### Volume per atom, formation energy, density of states near the Fermi level and density computed for crystals that contain titanium

The following data cover 18 crystals that contain titanium. For each crystal they give the volume per atom, formation energy, density of states near the Fermi level and density, calculated with PBE in VASP.

```
crystal      structure  volume per atom (Å³)  formation energy (eV/atom)  DOS within 0.2 eV of the Fermi level (states/eV per atom)  density (g/cm³)
TiReB             Fmmm                  11.8                     −0.5967                                                      0.422            11.50
TiTaRu4          F-43m                  15.5                     −0.1011                                                      1.278            11.33
Ti3Pd2PtGe3       Amm2                  15.9                     −0.7054                                                      0.529             8.93
TiMoPb2O6       P4/mmm                  12.7                     −1.9617                                                      0.291             8.58
HfTi2NbN4         Pmm2                  10.5                     −1.5553                                                      0.402             8.39
TiMo3CN           Imm2                  12.3                     −0.4402                                                      0.506             8.17
HfTi2IrSi4          Pm                  15.2                     −0.6236                                                      0.505             7.91
Ti2Cu2Ag           R3m                  15.3                      0.1114                                                      1.060             7.17
ZrTiN2           P-6m2                  10.9                     −1.6162                                                      0.289             6.37
Ti2NbN3         I4/mmm                  10.1                     −1.4888                                                      0.444             6.29
HfTiSi4           F222                  15.2                     −0.5065                                                      0.353             6.15
ZrTi3N4           C2/m                  10.3                     −1.7058                                                      0.424             5.87
Ti4Cr2AlSn        R-3m                  15.7                     −0.1529                                                      0.527             5.83
SrZrTi2O6       P4/mmm                  11.8                     −2.7849                                                      0.521             5.21
Ti4AlCdC2        P-6m2                  14.6                     −0.6604                                                      0.540             5.06
TiNbO4            Cmmm                  11.4                     −2.8097                                                      0.614             4.99
Ti3VB4              Pm                  10.2                     −0.8327                                                      0.493             4.82
Ti4AsC           I-4m2                  16.8                     −0.2511                                                      0.944             4.59
```

Of the crystals listed, TiReB has the highest density, at 11.50 g/cm³. The lowest density belongs to Ti4AsC, at 4.59 g/cm³. No systematic trend links the density to the density of states near the Fermi level in this set. The density is almost identical for TiReB (11.50 g/cm³) and TiTaRu4 (11.33 g/cm³). The density of states near the Fermi level, by contrast, is 0.422 states/eV per atom for TiReB and 1.278 states/eV per atom for TiTaRu4. Whether every crystal listed here can be synthesised is not settled by such calculations. Some are known only from theory.